For 6 crystals that contain sulfur, the maximum atomic spin moment and volume per atom were calculated with PBE, using GPAW. The results are given in the table below.

```
crystal      structure  max. spin moment of an atom (μB)  volume per atom (Å³)
NaLiMn2S4         Pmm2                              3.75                17.618
MnS2             Fd-3m                              2.86                18.601
TiCrS2           P-3m1                              2.63                14.810
FeS             P4/nmm                              1.38                15.521
FeCo3S8            R-3                              0.83                13.760
FeS        zinc blende                              0.54                15.355
```

In most cases, a larger maximum atomic spin moment goes together with a larger volume per atom. Comparing NaLiMn2S4 with MnS2 shows an exception. The maximum atomic spin moment of NaLiMn2S4 is larger (3.75 μB against 2.86 μB), while its volume per atom is smaller (17.618 Å³ against 18.601 Å³). The densities here are likely slightly too low, since PBE usually gives volumes a little larger than measured.